**Band gap, electron affinity and ionisation energy calculated for films that contain silicon**

r2SCAN+rVV10 calculations with VASP 6.6.1 were performed for 12 films that contain silicon, and the resulting band gap, electron affinity and ionisation energy are given in the table. The geometries used here were obtained from an earlier relaxation with r2SCAN.

```
crystal        crystal structure              film  band gap (eV)  electron affinity (eV)  ionisation energy (eV)
SnSiO4(010)             P2_12_12             7.4 Å           2.23                    5.09                    7.32
MgSiN2(11-20)               R-3m             7.1 Å           1.73                    2.59                    4.32
ZrSiO4(110)             I4_1/amd             9.4 Å           4.71                    3.44                    8.15
MgSiAs2(110)               I-42d            10.5 Å           1.15                    4.27                    5.42
Si5Sn(010)                  Imm2  17.8 Å, H-capped           0.69                    3.70                    4.38
SiSn(11-20)             wurtzite   4.2 Å, H-capped           2.95                    2.65                    5.60
MgSiO3(001)                 C2/c             4.9 Å           4.02                    2.00                    6.02
SiGe(110)            zinc blende   9.8 Å, H-capped           1.29                    3.37                    4.66
SiGe3(100)                  C2/m  19.5 Å, H-capped           0.91                    3.61                    4.52
SiO2(0001)                P3_221             9.1 Å           4.36                    4.34                    8.70
SiC(100)                    Pmma             9.0 Å           0.32                    4.15                    4.47
SiGeSn(11-20)               P3m1   4.2 Å, H-capped           2.16                    2.93                    5.08
```

As a general tendency, crystals whose band gap is larger also have a higher ionisation energy. An exception is provided by MgSiN2(11-20) and SiGe3(100): MgSiN2(11-20) has the larger band gap (1.73 eV against 0.91 eV), yet its ionisation energy is lower (4.32 eV against 4.52 eV). The ionisation energies range from 4.32 eV for MgSiN2(11-20) to 8.70 eV for SiO2(0001). The mean ionisation energy is 7.55 eV for the 4 members that contain oxygen and 4.81 eV for the remainder of the set.